**Calculated work function and density of states near the Fermi level of films with (111) faces**

For 9 films with (111) faces I calculated the work function and density of states near the Fermi level with PBEsol, using VASP, and the following table sets out the results.

| crystal | crystal structure | film | work function (eV) | DOS within 0.2 eV of the Fermi level (states/eV per atom) |
|---|---|---|---|---|
| Cd(111) | – | 13 Å, Cd at the surface | 4.10 | 0.361 |
| RbNaSbCl6(111) | – | 12 Å, Na at the surface | 5.86 | 0.370 |
| CsRbSbCl6(111) | – | 12 Å, Cs at the surface | 5.04 | 0.377 |
| LaIn3(111) | Cu3Au type | 10.8 Å | 3.58 | 0.552 |
| Nb5Cd9Ag6(111) | – | 12 Å, Ag at the surface | 4.32 | 0.766 |
| Nb(111) | bcc | 6.6 Å | 3.69 | 0.987 |
| Co3Mo(111) | Cu3Au type | 8.2 Å | 5.23 | 1.207 |
| Nb9Ga2Sn(111) | – | 7 Å, Ga at the surface | 4.81 | 1.309 |
| Rh(111) | – | 11 Å, Rh at the surface | 5.31 | 1.528 |

Of the crystals in the table, Rh(111) has the highest density of states near the Fermi level (1.528 states/eV per atom) and Cd(111) the lowest (0.361 states/eV per atom). A plot of work function against density of states near the Fermi level for these crystals would show no clear trend.